Work function and density of states near the Fermi level across films with (010) faces

r2SCAN calculations in VASP 6.6.1 gave the work function and density of states near the Fermi level listed here for 17 films with (010) faces. The structures were relaxed beforehand with PBE, a different method.

```json
[
  {"crystal": "ZrTi2N3(010)", "crystal structure": "Immm", "film": "8.8 Å", "work function (eV)": 2.5, "DOS within 0.2 eV of the Fermi level (states/eV per atom)": 0.46},
  {"crystal": "Ta2NbC3(010)", "crystal structure": "Immm", "film": "9.0 Å", "work function (eV)": 3.5, "DOS within 0.2 eV of the Fermi level (states/eV per atom)": 0.32},
  {"crystal": "Zr3Ru2WSi3(010)", "crystal structure": "Amm2", "film": "11.9 Å", "work function (eV)": 3.9, "DOS within 0.2 eV of the Fermi level (states/eV per atom)": 0.59},
  {"crystal": "Al2Mo(010)", "crystal structure": "Cmmm", "film": "6.1 Å", "work function (eV)": 4.3, "DOS within 0.2 eV of the Fermi level (states/eV per atom)": 0.69},
  {"crystal": "TaNbCN(010)", "crystal structure": "Cm", "film": "6.0 Å", "work function (eV)": 4.3, "DOS within 0.2 eV of the Fermi level (states/eV per atom)": 0.61},
  {"crystal": "CoNiSiGe(010)", "crystal structure": "Pmc2_1", "film": "17.7 Å", "work function (eV)": 4.3, "DOS within 0.2 eV of the Fermi level (states/eV per atom)": 0.35},
  {"crystal": "LiAg3Pd2H4(010)", "crystal structure": "Amm2", "film": "6.9 Å", "work function (eV)": 4.5, "DOS within 0.2 eV of the Fermi level (states/eV per atom)": 0.13},
  {"crystal": "VNi2(010)", "crystal structure": "Immm", "film": "7.1 Å", "work function (eV)": 4.5, "DOS within 0.2 eV of the Fermi level (states/eV per atom)": 1.23},
  {"crystal": "Ti2AlPt2Si3(010)", "crystal structure": "–", "film": "9 Å, Al at the surface", "work function (eV)": 4.6, "DOS within 0.2 eV of the Fermi level (states/eV per atom)": 0.54},
  {"crystal": "HfWO4(010)", "crystal structure": "Cmmm", "film": "3.5 Å", "work function (eV)": 4.8, "DOS within 0.2 eV of the Fermi level (states/eV per atom)": 0.46},
  {"crystal": "VCoSi(010)", "crystal structure": "Pnma", "film": "7.1 Å", "work function (eV)": 4.8, "DOS within 0.2 eV of the Fermi level (states/eV per atom)": 1.17},
  {"crystal": "VPt2(010)", "crystal structure": "Immm", "film": "9.6 Å", "work function (eV)": 4.8, "DOS within 0.2 eV of the Fermi level (states/eV per atom)": 1.08},
  {"crystal": "PtIrSi2(010)", "crystal structure": "P2_1/m", "film": "5.4 Å", "work function (eV)": 4.9, "DOS within 0.2 eV of the Fermi level (states/eV per atom)": 0.41},
  {"crystal": "NiPtSi2(010)", "crystal structure": "Pmn2_1", "film": "10.8 Å", "work function (eV)": 4.9, "DOS within 0.2 eV of the Fermi level (states/eV per atom)": 0.30},
  {"crystal": "Pt4SiGe(010)", "crystal structure": "C2/m", "film": "6.0 Å", "work function (eV)": 5.0, "DOS within 0.2 eV of the Fermi level (states/eV per atom)": 0.32},
  {"crystal": "Cr2SbAs(010)", "crystal structure": "–", "film": "7 Å, Sb at the surface", "work function (eV)": 5.0, "DOS within 0.2 eV of the Fermi level (states/eV per atom)": 0.49},
  {"crystal": "TiVO4(010)", "crystal structure": "Cmmm", "film": "13.2 Å", "work function (eV)": 5.9, "DOS within 0.2 eV of the Fermi level (states/eV per atom)": 0.30}
]
```

In this table, density of states near the Fermi level and work function show no clear relation.